For 13 crystals that contain niobium, the table gives volume per atom, longitudinal speed of sound and Young's modulus. The values come from PET-OMat-S calculations run in UPET.

\begin{tabular}{lrrr}
\hline
crystal & volume per atom (Å³) & longitudinal speed of sound (km/s) & Young's modulus (GPa) \\
\hline
NbVN2 (Fdd2) & 9.9 & 9.3 & 536.8 \\
NbReW2 (P4mm) & 16.4 & 5.2 & 334.1 \\
HfNbO4 (Cmmm) & 12.6 & 6.5 & 216.9 \\
Nb5W3 (Cmm2) & 17.4 & 4.7 & 136.3 \\
NbVCrN3 (P-62m) & 10.1 & 8.3 & 335.9 \\
Nb2Co3Ru3 (P-4m2) & 13.6 & 6.0 & 264.7 \\
TiNbMo2 (C2/m) & 16.5 & 5.4 & 117.9 \\
TaNb3Co8 (R3m) & 12.6 & 5.9 & 286.7 \\
HfNb5B4 (P4/m) & 13.1 & 7.0 & 373.2 \\
Ta8NbWC10 (P2/m) & 11.2 & 6.4 & 440.7 \\
TiNbMo2 (Imm2) & 16.5 & 5.5 & 136.6 \\
Ta2NbVSi2 (P3m1) & 16.9 & 4.7 & 101.5 \\
Li3NbO4 (I-42m) & 11.8 & 5.8 & 85.0 \\
\hline
\end{tabular}

At the top of the range in Young's modulus stands NbVN2 with 536.8 GPa. At the bottom stands Li3NbO4 with 85.0 GPa. Crystals with a higher longitudinal speed of sound mostly have a higher Young's modulus as well. The trend does not hold for HfNbO4 and NbReW2. Although the longitudinal speed of sound of HfNbO4 is higher (6.5 km/s versus 5.2 km/s), its Young's modulus is lower (216.9 GPa versus 334.1 GPa).